The table below lists 11 crystals that contain phosphorus with their elastic constant C33, elastic constant C44 and Young's modulus. All of these values come from GFN1-xTB calculations run in tblite 0.8.0.

| crystal | structure | C33 (GPa) | C44 (GPa) | Young's modulus (GPa) |
|---|---|---|---|---|
| Al5GaP6 | P31m | 141.0 | 30 | 94.11 |
| AlP | R-3m | 135.7 | 26 | 67.52 |
| AlGa2In2P5 | R3m | 134.2 | 29 | 84.28 |
| Al4GaInP6 | P3m1 | 131.5 | 30 | 86.81 |
| Al3Ga2As4P | R3m | 117.4 | 27 | 79.05 |
| Ga2In3As4P | R3m | 108.3 | 10 | 46.58 |
| AlGa2P3 | I-4m2 | 103.7 | 48 | 96.14 |
| Ga2In3P5 | I-4m2 | 100.6 | 40 | 81.49 |
| Ga2InAsP2 | I-4m2 | 99.0 | 42 | 83.93 |
| Al2GaAsP2 | I-4m2 | 99.0 | 45 | 89.16 |
| Ga5As4P | I-4 | 86.8 | 38 | 77.57 |

Of all the crystals here, AlGa2P3 has the highest Young's modulus, at 96.14 GPa, and Ga2In3As4P has the lowest, at 46.58 GPa. Roughly speaking, the crystals that have the higher Young's modulus are also the ones with the higher elastic constant C44, though there are exceptions. One pair that breaks the pattern is Al5GaP6 and Ga2InAsP2. The Young's modulus of Al5GaP6 is 94.11 GPa and that of Ga2InAsP2 is 83.93 GPa, yet the elastic constant C44 of Al5GaP6, 30 GPa, is lower than the 42 GPa of Ga2InAsP2. The 7 crystals that contain aluminium have a mean Young's modulus of 85.30 GPa. For the rest, the mean is 72.39 GPa.